**Table of calculated distance to the site's neighbours and density of states near the Fermi level for mercury-doped crystals that contain phosphorus**

Calculations with PBEsol in VASP were carried out for 6 mercury-doped crystals that contain phosphorus. The table gives the resulting distance to the site's neighbours and density of states near the Fermi level.

| crystal | crystal structure | defect | mean distance to neighbours (Å) | DOS within 0.4 eV of the Fermi level (states/eV per atom) |
|---|---|---|---|---|
| GaInSbP | P3m1 | Hg-doped, cell of 36 atoms | 2.6647 | 0.19 |
| Cu3PTe4 | I-42m | Hg-doped, cell of 32 atoms | 2.8106 | 0.31 |
| InBP2 | R3m | Hg-doped, cell of 28 atoms | 2.4580 | 0.17 |
| AlGa3PN3 | P3m1 | Hg-doped, cell of 32 atoms | 2.2501 | 0.07 |
| Al6GaSbP6 | R3m | Hg-doped, cell of 42 atoms | 2.6347 | 0.07 |
| In2SbP | P3m1 | Hg-doped, cell of 36 atoms | 2.6507 | 0.11 |

As a rule, the crystals whose density of states near the Fermi level is higher are also those whose distance to the site's neighbours is larger. The tendency is not without exceptions. Not every pair follows the trend, however. Hg-doped InBP2 has a higher density of states near the Fermi level than Hg-doped Al6GaSbP6, with 0.17 states/eV per atom compared with 0.07 states/eV per atom, but its distance to the site's neighbours of 2.4580 Å is smaller than the 2.6347 Å of Hg-doped Al6GaSbP6. For the 3 crystals that contain gallium, the density of states near the Fermi level averages 0.11 states/eV per atom. The corresponding figure for the other crystals is 0.20 states/eV per atom.